# Density of states near the Fermi level and distance to the site's neighbours for a set of point defects in crystals that contain aluminium

Here we give the density of states near the Fermi level and distance to the site's neighbours of 8 point defects in crystals that contain aluminium. The values come from PBEsol calculations in VASP 6.6.1.

| crystal | crystal structure | defect | DOS within 0.4 eV of the Fermi level (states/eV per atom) | mean distance to neighbours (Å) |
|---|---|---|---|---|
| Nb3Al | Pm-3n | In-doped, cell of 32 atoms | 1.236 | 2.95 |
| Al3Ni | P-6m2 | 11.1% Cu | 0.429 | 2.50 |
| AlCu | R-3m | Mn-doped, cell of 32 atoms | 0.361 | 2.67 |
| Ti2AlN | P6_3/mmc | 25% Ga | 0.435 | 2.86 |
| Al3Cu5 | C2/m | Fe-doped, cell of 24 atoms | 0.382 | 2.60 |
| TiNbAl6 | C2/m | Zn-doped, cell of 24 atoms | 0.358 | 2.79 |
| Al2PN | R-3m | Si-doped, cell of 28 atoms | 0.186 | 2.47 |
| Al3Ga3As2PN3 | P31m | Si-doped, cell of 36 atoms | 0.157 | 1.78 |

Crystals with a higher density of states near the Fermi level mostly have a larger distance to the site's neighbours as well. There are exceptions. Zn-doped TiNbAl6 and Al3Ni with 11.1% Cu are a counterexample. With 0.429 states/eV per atom against 0.358 states/eV per atom, Al3Ni with 11.1% Cu has the higher density of states near the Fermi level. But its distance to the site's neighbours is smaller: 2.50 Å, against 2.79 Å for Zn-doped TiNbAl6. Of the crystals here, 3 contain nitrogen. For them the mean density of states near the Fermi level is 0.259 states/eV per atom, against 0.553 states/eV per atom for the others. The density of states near the Fermi level ranges from 0.157 states/eV per atom for Si-doped Al3Ga3As2PN3 to 1.236 states/eV per atom for In-doped Nb3Al.